I have now computed band gap and electron affinity for 13 films that contain tellurium with LDA, running SIESTA, and the results are collected in the following table. The crystal structures used here had already been relaxed with r2SCAN before I ran these calculations.

```
crystal             crystal structure    film  band gap (eV)  electron affinity (eV)
CdHg2Te3(11-20)                  P3m1   9.2 Å            1.0                    4.28
MgTe(001)                   rock salt  14.9 Å            0.3                    4.79
Zn2HgTe3(11-20)                  P3m1   4.4 Å            2.1                    3.41
Sc2GeTe3Se(010)                  Imm2  11.6 Å            0.4                    4.43
TlAgTe(010)                      Pnma   4.8 Å            0.5                    3.47
Ge4SnTe4Se(11-20)                 R3m   8.4 Å            0.8                    4.25
Pb4TeSeS2(100)                   C2/m  21.1 Å            0.6                    4.59
MgZn2Cd2Te5(11-20)                R3m   8.9 Å            1.8                    3.72
Pb2TeSe(110)                     P4mm   6.3 Å            1.0                    3.76
MgHgTe2(11-20)                    R3m   6.9 Å            1.5                    3.95
Pb2TeS(11-20)                    R-3m   8.9 Å            1.1                    3.68
Mg2Zn2CdTe5(010)                 Imm2   8.9 Å            2.0                    3.68
ZnCdTe2(11-20)                   P3m1   6.6 Å            2.0                    3.64
```

The electron affinity ranges from 3.41 eV for Zn2HgTe3(11-20) to 4.79 eV for MgTe(001). Broadly, a crystal with a larger electron affinity has a smaller band gap in these results.

I note an exception in MgHgTe2(11-20) compared with TlAgTe(010): its electron affinity is larger (3.95 eV versus 3.47 eV), while its band gap is larger (1.5 eV versus 0.5 eV). The electron affinity of Pb2TeS(11-20), 3.68 eV, is close to that of ZnCdTe2(11-20), 3.64 eV. The band gap is not, since I get 1.1 eV and 2.0 eV.